Calculated maximum shift of a host atom and outward shift of the neighbours (method r2SCAN+D3(BJ), code unnamed) are tabulated for 13 point defects in crystals that contain selenium.

```
crystal       crystal structure                                                defect  max. shift of a host atom (Å)  mean outward shift of neighbours (Å)
SiGe2SnSe4S4                 Pm   S vacancy (next to 1 Ge and 2 Si), cell of 23 atoms                           0.47                                  0.12
Al2Se5                     C2/m                          Al vacancy, cell of 41 atoms                           0.45                                  0.02
Hf4TiSe10                 P-3m1            Se vacancy (site 1 of 5), cell of 44 atoms                           0.33                                  0.30
Mg2Zn3TeSe4                 R3m  Mg vacancy (next to 1 Se and 3 Te), cell of 39 atoms                           0.29                                 −0.26
Sb8Se3                     R-3m            Sb vacancy (site 3 of 4), cell of 43 atoms                           0.28                                  0.06
Zn2Cd2SeS3                  R3m            Cd vacancy (site 1 of 2), cell of 31 atoms                           0.18                                 −0.14
Zr3TiTe7Se                 P3m1     Se-on-Te antisite (site 7 of 7), cell of 36 atoms                           0.12                                 −0.12
TaSe2                  P6_3/mmc                          Ta vacancy, cell of 23 atoms                           0.10                                  0.03
Mo4Se5S3                     Cm            Se vacancy (site 5 of 5), cell of 23 atoms                           0.06                                 −0.05
Zr2Hf3Se7S3                P3m1            Se vacancy (site 7 of 7), cell of 59 atoms                           0.06                                  0.06
Ga8Se5S3                   P3m1      Se-on-S antisite (site 1 of 3), cell of 48 atoms                           0.06                                  0.06
WMo3Se6S2                    Cm            Se vacancy (site 5 of 6), cell of 23 atoms                           0.05                                 −0.04
Hf2TeSe2S                  P3m1                           S vacancy, cell of 23 atoms                           0.03                                  0.03
```

The Se vacancy in Hf4TiSe10 marks the upper end of the outward shift of the neighbours range with 0.30 Å, and the Mg vacancy in Mg2Zn3TeSe4 the lower end with −0.26 Å. In this set, knowing the outward shift of the neighbours gives no useful indication of the maximum shift of a host atom. Averaged over the 3 crystals that contain hafnium, the outward shift of the neighbours is 0.13 Å, against −0.03 Å for the rest.